**Calculated band gaps of crystals of 5 elements**

This table contains band gaps of 6 crystals of 5 elements. The values come from PBE+U calculations run in GPAW. The crystal structures were relaxed with PBE beforehand. Mean atomic mass is given for reference and is fixed by the formula of each crystal.

```
crystal,structure,band gap (eV),mean atomic mass (u)
CdFe2Sb2P6O24,R-3,2.5,29.6
CdCo2Sb2P6O24,R-3,1.3,29.8
K3CrAgSeO8,P3m1,2.6,34.6
HfTiVMoO8,P2,0.0,41.8
BaSrCuTeO2,P4/mmm,0.0,74.7
BaSrCuTeO2,P4mm,0.0,74.7
```

The data show a tendency for mean atomic mass to decrease as band gap increases: entries with a larger band gap mostly have a lower mean atomic mass. The tendency does not hold for K3CrAgSeO8 compared with CdFe2Sb2P6O24. With band gap values of 2.6 eV and 2.5 eV, their mean atomic masses are 34.6 u and 29.6 u, so the mean atomic mass of K3CrAgSeO8 is higher.